The table gives density of states near the Fermi level, outward shift of the neighbours, defect formation energy and maximum shift of a host atom of 10 point defects in crystals that contain rhodium. These are calculated values, obtained with r2SCAN in the unnamed code.

| crystal | crystal structure | defect | DOS within 0.4 eV of the Fermi level (states/eV per atom) | mean outward shift of neighbours (Å) | defect formation energy (eV) | max. shift of a host atom (Å) |
|---|---|---|---|---|---|---|
| ThRhSi3 | I4mm | Si-on-Rh antisite, cell of 25 atoms | 0.43 | 0.11 | 4.3 | 0.12 |
| Al6CoRh2Ru3 | Cmmm | Al vacancy (14-fold site), cell of 35 atoms | 0.56 | -0.02 | 4.4 | 0.09 |
| ThGaRh | P-62m | Ga-on-Rh antisite (next to 3 Ga and 6 Th), cell of 27 atoms | 0.59 | 0.05 | 1.2 | 0.12 |
| ThAlRh | P-62m | Rh vacancy (next to 6 Al and 3 Th), cell of 26 atoms | 0.65 | 0.00 | 3.6 | 0.08 |
| RhRu11 | Amm2 | Ru vacancy (site 7 of 8), cell of 35 atoms | 0.86 | 0.00 | 2.8 | 0.04 |
| RhMo | R-3m | Rh-on-Mo antisite, −1% biaxial strain in the (0001) plane, cell of 32 atoms | 0.92 | -0.01 | -0.6 | 0.03 |
| CaRh2 | cubic Laves | Rh-on-Ca antisite, cell of 24 atoms | 0.97 | -0.11 | 3.4 | 0.12 |
| Rh | fcc | Rh vacancy, cell of 26 atoms | 1.41 | -0.03 | 2.2 | 0.03 |
| PtRh | R-3m | Pt vacancy, cell of 31 atoms | 1.48 | -0.06 | 1.2 | 0.09 |
| Pt5Rh3 | I4/mmm | Rh vacancy (next to 10 Pt and 2 Rh), −0.5% biaxial strain in the (001) plane, cell of 31 atoms | 1.50 | -0.04 | 0.7 | 0.05 |

The defect formation energy of the Al vacancy in Al6CoRh2Ru3 is the highest in the set (4.4 eV). The defect formation energy of the Rh-on-Mo antisite in RhMo is the lowest (-0.6 eV). The trend is negative. Crystals whose defect formation energy is higher usually show a lower density of states near the Fermi level. The Rh-on-Ca antisite in CaRh2 and the Ga-on-Rh antisite in ThGaRh go against this. The Rh-on-Ca antisite in CaRh2 has the higher defect formation energy (3.4 eV against 1.2 eV), yet its density of states near the Fermi level is higher: 0.97 states/eV per atom against 0.59 states/eV per atom. The same kind of exception occurs for the Pt vacancy in PtRh and the Rh-on-Mo antisite in RhMo. The Pt vacancy in PtRh has the higher defect formation energy, 1.2 eV compared with -0.6 eV. Its density of states near the Fermi level, however, is higher, 1.48 states/eV per atom compared with 0.92 states/eV per atom.